# Films that contain tantalum: work function and surface energy

Calculations with PBEsol in Quantum ESPRESSO give the work function and surface energy of the 10 films that contain tantalum shown in the table.

```
crystal        crystal structure    film  work function (eV)  surface energy (J/m²)
TiTa2N3(001)              I4/mmm  13.0 Å                3.04                    1.3
TaNb2C3(010)                Immm   4.4 Å                3.41                    1.9
TaSiC2(11-20)             P6_3mc   6.4 Å                4.02                    2.1
TaGe2(0001)               P6_222   6.7 Å                4.38                    2.1
HfTa3(010)                  Cmmm   9.5 Å                4.51                    2.2
TaAlRu2(110)              P4/mmm   6.5 Å                4.77                    2.7
TaMoN2(100)                 Imm2   4.3 Å                4.00                    2.9
TaCo2(10-10)            P6_3/mmc   8.1 Å                4.42                    3.1
Ta2W2Mo(010)                Fmm2   6.8 Å                4.87                    3.2
TaIrSi(010)                 Pnma   7.6 Å                4.95                    3.2
```

A higher surface energy mostly goes with a larger work function in this table. The trend does not hold for every pair. TaMoN2(100) has the higher surface energy (2.9 J/m² against 2.1 J/m²), yet its work function is smaller than that of TaGe2(0001) (4.00 eV against 4.38 eV). A further exception is TaCo2(10-10). Its surface energy is higher than that of TaAlRu2(110) (3.1 J/m² against 2.7 J/m²), yet its work function is smaller (4.42 eV against 4.77 eV).